# Mean nearest-neighbour distance and formation energy for a set of crystals that contain rubidium

The table below gives mean nearest-neighbour distance and formation energy for 13 crystals that contain rubidium, calculated with PBEsol using Quantum ESPRESSO. Keep in mind that the mean atomic mass is fixed by the formula alone and is not a calculated result.

| crystal | mean nearest-neighbour distance (Å) | mean atomic mass (u) | formation energy (eV/atom) |
|---|---|---|---|
| Rb3Ca2Cl7 (I4/mmm) | 2.830 | 48.73 | -2.25 |
| RbAlH4 (I-4m2) | 1.842 | 19.41 | -0.17 |
| CsRbAs2O4 (Pmc2_1) | 2.056 | 54.03 | -1.51 |
| CsRbW4O12 (F-43m) | 2.076 | 63.65 | -2.20 |
| Rb2ZrF6 (P-3m1) | 2.206 | 41.79 | -3.42 |
| CsRbSiI5Br (Imm2) | 2.890 | 106.76 | -1.08 |
| Rb2CuSbCl6 (P-3m1) | 2.756 | 56.89 | -1.25 |
| RbLaPb2O6 (P4/mmm) | 2.292 | 73.48 | -1.61 |
| RbBC7 (Amm2) | 1.626 | 20.04 | -0.12 |
| Rb2InCuCl6 (Fm-3m) | 2.677 | 56.20 | -1.39 |
| RbGeI3 (cubic perovskite) | 3.145 | 107.76 | -0.96 |
| CsRbInAgCl6 (F-43m) | 2.766 | 65.38 | -1.43 |
| Rb3NbO8 (I-42m) | 1.859 | 39.78 | -1.47 |

Of the crystals listed, RbGeI3 has the largest mean nearest-neighbour distance (3.145 Å) and RbBC7 the smallest (1.626 Å). As a rule, the mean atomic mass is higher where the mean nearest-neighbour distance is larger. This is a tendency, not a strict law. Rb3Ca2Cl7 and CsRbW4O12 are an example where the tendency fails: the mean nearest-neighbour distance of Rb3Ca2Cl7 is larger (2.830 Å against 2.076 Å), and still its mean atomic mass, 48.73 u, is lower than the 63.65 u found for CsRbW4O12.